# Calculated density of states near the Fermi level and work function of films that contain palladium

The table below lists the density of states near the Fermi level and work function of 10 films that contain palladium. All values were calculated with PBEsol in CP2K. The crystal structures had been relaxed with r2SCAN before these calculations.

```
crystal        crystal structure    film  DOS within 0.2 eV of the Fermi level (states/eV per atom)  work function (eV)
NiPdSi2(110)                Pmm2  11.4 Å                                                      0.239                 4.9
NiPdGe2(010)              P2_1/m   3.5 Å                                                      0.681                 4.8
Pd5PtSi3(010)               Amm2   5.6 Å                                                      0.297                 4.8
Ag2Pd3Sn(010)               C2/m   4.2 Å                                                      0.533                 4.7
NiPdSiGe(001)               P2_1   5.6 Å                                                      0.444                 4.7
PdPtSiGe(100)             Pmn2_1   7.2 Å                                                      0.385                 4.7
GaNiPdAs(100)             Pmn2_1   7.0 Å                                                      0.506                 4.7
PdIrGe2(010)              Pmc2_1  12.4 Å                                                      0.233                 4.5
Ag3Pd(11-20)               P-6m2   5.6 Å                                                      0.448                 4.4
LiPd2Ge(110)             Heusler   6.4 Å                                                      0.461                 4.1
```

The density of states near the Fermi level is highest for NiPdGe2(010) (0.681 states/eV per atom) and lowest for PdIrGe2(010) (0.233 states/eV per atom). In this table there is no clear relation between the density of states near the Fermi level and the work function. Of the crystals in the table, 4 contain silicon. Their mean density of states near the Fermi level is 0.341 states/eV per atom, while the others average 0.477 states/eV per atom.